Table of substitution energy, gap between filled and empty levels and change in volume per atom for point defects in crystals that contain oxygen

For 10 point defects in crystals that contain oxygen, the substitution energy, gap between filled and empty levels and change in volume per atom were calculated with r2SCAN, using the unnamed code. The results are given in the table below.

```
crystal    crystal structure                      defect  substitution energy (eV)  gap between filled and empty levels (eV)  change in volume (%)
Ca2SnO4                 Pbam  Si-doped, cell of 28 atoms                    -1.785                                      3.38                  -3.8
KNbO3                    R3m  Ta-doped, cell of 45 atoms                    -0.705                                      2.72                  -0.3
Ba2ZrO4               I4/mmm  Sr-doped, cell of 35 atoms                     0.089                                      3.64                  -0.9
LaYCuAuO4              P-6m2  Ag-doped, cell of 48 atoms                     0.622                                      2.71                   0.6
TaNbO5                    P1   V-doped, cell of 42 atoms                     1.926                                      2.78                  -2.3
Sc6TeO12                 R-3  Ti-doped, cell of 38 atoms                     2.083                                      0.63                   0.0
LiLa2FeO6                R-3  Ir-doped, cell of 40 atoms                     2.163                                      0.00                   2.1
Na2Nb4O11               C2/m  Cu-doped, cell of 34 atoms                     3.396                                      1.34                   0.1
ZrHf3O8                 P2/m   N-doped, cell of 24 atoms                     5.437                                      1.23                   0.9
Sc2O3                   C2/m  Se-doped, cell of 45 atoms                     5.699                                      2.98                   3.3
```

Among these crystals, the change in volume per atom of Se-doped Sc2O3 is the largest, at 3.3 %. That of Si-doped Ca2SnO4 is the smallest, at -3.8 %. The table shows a tendency for the change in volume per atom to be larger in crystals whose substitution energy is higher. An exception is found in V-doped TaNbO5 and Ta-doped KNbO3: although the substitution energy of V-doped TaNbO5 is higher (1.926 eV against -0.705 eV), its change in volume per atom is smaller than that of Ta-doped KNbO3 (-2.3 % against -0.3 %).

The energies listed are those of neutral defects, with the pure elements as the reservoir for exchanged atoms.